Calculated layer spacing, mean nearest-neighbour distance, energy above the bulk and ionisation energy of sheets that contain tin

This table holds calculated layer spacing, mean nearest-neighbour distance, energy above the bulk and ionisation energy for 11 sheets that contain tin. The method is rVV10, and the program is the unnamed code.

| crystal | form | layer spacing (Å) | mean nearest-neighbour distance (Å) | energy above the bulk (J/m²) | ionisation energy (eV) |
|---|---|---|---|---|---|
| Sn3Se3S | 2 layers | 8.8823 | 2.7083 | 0.654 | 5.02 |
| GeSnF4 | 2 layers | 7.9008 | 2.0181 | 0.474 | 6.44 |
| GeSnI2Br2 | 2 layers | 6.6625 | 2.9738 | 0.266 | 6.05 |
| Sn3TeSe8 | 2 layers | 6.2396 | 2.7867 | 0.378 | 5.81 |
| SnSe | 3 layers | 5.9351 | 2.7904 | 0.525 | 4.56 |
| HfSn3S8 | 2 layers | 5.8669 | 2.6011 | 0.371 | 6.81 |
| SnS2 | 3 layers | 5.8516 | 2.6223 | 0.362 | 6.78 |
| ZrSnS4 | 3 layers | 5.8467 | 2.5893 | 0.378 | 6.65 |
| Nb2Sn3S10 | 2 layers | 5.7802 | 2.4972 | 0.401 | 6.15 |
| PtSnSe4 | 4 layers | 5.6187 | 2.6084 | 0.479 | 5.35 |
| FeSn2C6N6 | 2 layers | 5.4533 | 1.3661 | 0.565 | 5.13 |

The highest ionisation energy belongs to HfSn3S8 (6.81 eV), the lowest to SnSe (4.56 eV). The energy above the bulk is mostly lower where the ionisation energy is higher. Against this tendency, the ionisation energy of ZrSnS4 exceeds that of GeSnI2Br2 (6.65 eV against 6.05 eV), while its energy above the bulk is higher: 0.378 J/m² against 0.266 J/m². For the 4 crystals that contain selenium, the mean ionisation energy comes to 5.18 eV. The remaining crystals give 6.29 eV.